Calculated density of states near the Fermi level and maximum atomic spin moment of films with (100) faces

Here you find 16 films with (100) faces with their density of states near the Fermi level and maximum atomic spin moment, all calculated with LDA using SIESTA.

```
crystal,crystal structure,film,DOS within 0.2 eV of the Fermi level (states/eV per atom),max. spin moment of an atom (μB)
TiRuO4(100),Cmmm,6.5 Å,0.654,0.00
HfCo2Ni2W(100),–,"8 Å, Co at the surface",1.045,0.00
Ni6Pt(100),C2/m,9.9 Å,1.709,0.70
Ni3AuPt(100),–,"8 Å, Au at the surface",1.572,0.71
Ni3PdPt(100),–,"8 Å, Pd at the surface",1.569,0.80
Ni3Pt2(100),–,"8 Å, Pt at the surface",1.686,0.80
VO2(100),rutile,6.8 Å,0.480,0.81
NaLiFe2As2(100),–,"8 Å, Na at the surface",0.632,1.82
FeCoNi(100),C2/m,5.9 Å,1.418,1.91
CoNi2Pd3(100),C2/m,12.8 Å,1.318,1.91
Fe2CoNi2Rh(100),–,"12 Å, Rh at the surface",1.385,1.93
LiCdFe2As2(100),–,"8 Å, Cd at the surface",0.697,2.06
LiFe2AgAs2(100),–,"8 Å, Ag at the surface",0.770,2.11
Fe2CoNi2Pt(100),–,"12 Å, Pt at the surface",1.202,2.22
Mn3P2Te(100),–,"8 Å, Te at the surface",0.822,2.59
FeNi(100),Pmmn,5.0 Å,1.309,2.91
```

In this table, maximum atomic spin moment and density of states near the Fermi level are not related in any clear way. I split the table into the 7 crystals that contain iron and the remaining ones. Their mean maximum atomic spin moments are 2.14 μB and 0.92 μB.